## Crystals that contain phosphorus: computed volume per atom, effective electron mass and density

This table holds 20 crystals that contain phosphorus. Its columns give the volume per atom, effective electron mass and density. All values came from PBE+D3(BJ) calculations in GPAW 26.7.0.

| crystal | volume per atom (Å³) | electron mass (mₑ) | density (g/cm³) |
|---|---|---|---|
| Al2Ga3As4P (Cm) | 22.50 | 0.08 | 4.4 |
| Ge2AsP (Cm) | 21.30 | 0.12 | 4.9 |
| Al4Ga2SbAs4P (C222) | 23.42 | 0.15 | 4.1 |
| Al3Ga3Sb3As2P (P31m) | 25.23 | 0.15 | 4.6 |
| GaP (wurtzite) | 20.65 | 0.18 | 4.0 |
| ZnCdAsPS6 (P1) | 20.97 | 0.28 | 3.8 |
| SnPBr (P3m1) | 26.21 | 0.34 | 4.8 |
| Al2BAs2P (Imm2) | 18.57 | 0.35 | 3.7 |
| Al2Ga2AsP3 (Pm) | 21.07 | 0.36 | 3.6 |
| AlGa2P3 (P3m1) | 20.54 | 0.38 | 3.5 |
| BaMg2P2 (P-3m1) | 24.37 | 0.39 | 3.4 |
| AuAsP2Se7 (C2) | 26.30 | 0.39 | 5.1 |
| LiInPI (R3m) | 24.11 | 0.40 | 4.8 |
| In2PI (R3m) | 33.48 | 0.41 | 4.8 |
| B2PN (Cmm2) | 12.52 | 0.42 | 2.2 |
| LiInPBr (R3m) | 22.71 | 0.43 | 4.3 |
| AlPTe2S2 (C2) | 28.26 | 0.53 | 3.7 |
| LuTlPI (R3m) | 29.93 | 0.59 | 7.5 |
| BPO4 (I222) | 11.81 | 0.59 | 2.5 |
| LiYPCl (R3m) | 21.22 | 0.78 | 3.2 |

Volume per atom and density tended to rise together. A larger volume per atom usually came with a higher density. An exception appeared with AlPTe2S2. Its volume per atom of 28.26 Å³ exceeded the 21.30 Å³ of Ge2AsP. Its density of 3.7 g/cm³ was nonetheless lower than that of Ge2AsP, which was 4.9 g/cm³. The density follows from two numbers: the mean atomic mass and the volume per atom. Divide the first by the second. In u and Å³, a factor of 1.6605 gives g/cm³. The 3 crystals that contain iodine had a mean density of 5.7 g/cm³. The others averaged 3.9 g/cm³. The highest density belonged to LuTlPI. It came to 7.5 g/cm³. The lowest belonged to B2PN, at 2.2 g/cm³.